VASP calculations with revTPSS gave the minimum direct gaps of the 14 crystals that contain oxygen tabulated below. The crystal structures were relaxed beforehand with PBEsol. The mean atomic mass is not calculated but follows from the formula.

```
crystal,mean atomic mass (u),minimum direct gap (eV)
YTaO4 (P2_1/c),55.6,2.851
CsLuHf2O6 (Pmm2),76.1,4.314
Zr3HfO8 (P-4m2),48.3,4.263
RbLiTaNbO6 (R3m),46.2,2.694
GeSn3O8 (C2/m),46.4,1.088
Ta2O5 (Pmmn),63.1,2.829
LaMg2SbO6 (R-3),40.5,3.875
HfSiSn2O8 (Cmm2),47.7,2.205
Sr2HfTiO6 (P4/mmm),49.8,2.248
Na2SO4 (Cmcm),20.3,5.634
TaAlO4 (C2/m),45.3,4.539
Ca2NbBiO6 (Pmm2),47.8,2.029
La2YAlO6 (R-3),49.0,4.538
Zr2InTlO6 (Amm2),59.8,3.272
```

Of these crystals, Na2SO4 has the largest minimum direct gap, at 5.634 eV, and GeSn3O8 the smallest minimum direct gap, at 1.088 eV. In this table, the minimum direct gap does not follow the mean atomic mass in any clear way. For Zr3HfO8 the mean atomic mass is 48.3 u and the minimum direct gap is 4.263 eV. For Ca2NbBiO6 they are 47.8 u and 2.029 eV, so only the minimum direct gap differs clearly.